Listed below are 11 crystals that contain iron with their net spin moments per atom, as computed with BLYP in VASP. The crystal structures were relaxed beforehand with PBEsol, a different method from the one used for these values. The column of mean atomic mass depends only on the formula of each crystal, not on the calculations. Whether each of these crystals can be prepared is not determined by such calculations. Some are known only as theoretical structures.

| crystal | structure | net moment per atom (μB) | mean atomic mass (u) |
|---|---|---|---|
| MnFe3 | P4/mmm | 1.801 | 55.62 |
| Fe6CoNi2Pd2Pt | Cm | 1.628 | 76.61 |
| MnFeCoNi5 | Pmm2 | 1.277 | 57.90 |
| FeCoCuPd | Pmmm | 1.198 | 71.19 |
| Fe2B | I4/mcm | 1.121 | 40.83 |
| Fe2C | Pnnm | 0.999 | 41.23 |
| FeGe | P2_13 | 0.509 | 64.24 |
| Li2FeO2 | Immm | 0.400 | 20.34 |
| FeSeO4 | Cmcm | 0.341 | 33.14 |
| FeIr3Sn4 | R3 | 0.164 | 138.42 |
| TiFeTe4 | P2/m | 0.141 | 102.35 |

The largest and smallest values of the net spin moment per atom are those of MnFe3 (1.801 μB) and TiFeTe4 (0.141 μB). The values show no systematic dependence of the mean atomic mass on the net spin moment per atom. Among the crystals, the 3 that contain cobalt average 1.368 μB in net spin moment per atom, against 0.684 μB for the remainder.